Set: 6 molybdenum-doped crystals. Quantities: density of states near the Fermi level and change in volume per atom. Source: r2SCAN+SOC calculations in the unnamed plane-wave code.

| crystal | crystal structure | defect | DOS within 0.4 eV of the Fermi level (states/eV per atom) | change in volume (%) |
|---|---|---|---|---|
| TaAl3 | I4/mmm | Mo-doped, cell of 36 atoms | 0.18 | −0.58 |
| HfB2 | P6/mmm | Mo-doped, cell of 24 atoms | 0.15 | −1.61 |
| NbIr | P4/mmm | Mo-doped, cell of 32 atoms | 0.76 | −0.34 |
| Zr2NbC2N | P-3m1 | Mo-doped, cell of 24 atoms | 0.24 | −0.72 |
| Ta4NbN5 | P-6m2 | Mo-doped, cell of 40 atoms | 0.07 | −0.40 |
| TaBe2 | cubic Laves | Mo-doped, cell of 24 atoms | 0.53 | −1.09 |

The change in volume per atom gives no useful guide to the density of states near the Fermi level for these crystals.